Crystals that contain nitrogen: band gap and volume per atom

Below are the band gap and volume per atom of 12 crystals that contain nitrogen, each calculated with PBE+D3(BJ) using SIESTA.

```
crystal        structure  band gap (eV)  volume per atom (Å³)
Sn3N4             P6_3/m           0.00                  17.2
In2NCl               R3m           0.71                  22.5
BN           zinc blende           4.59                   5.9
AlBN2              P-4m2           3.07                   8.1
Zn6AlGa2BN8           P1           0.87                  13.2
GaN             wurtzite           1.83                  11.7
GaBAsN             P-6m2           0.00                  17.1
BaLi4N2         I4_1/amd           0.77                  14.7
GaAlN2              P3m1           2.89                  11.1
NaNO3               R-3c           2.82                  12.5
InAlN2                Cm           1.20                  13.0
LiAlSi2N4            I-4           3.23                   9.7
```

Crystals with a larger volume per atom mostly have a smaller band gap, though not in every case. Compare In2NCl with GaBAsN: In2NCl has the larger volume per atom (22.5 Å³ versus 17.1 Å³), but a band gap (0.71 eV) that is larger than that of GaBAsN (0.00 eV).

A calculation like this cannot tell me whether all of these crystals can be made. Some of them are known only on paper.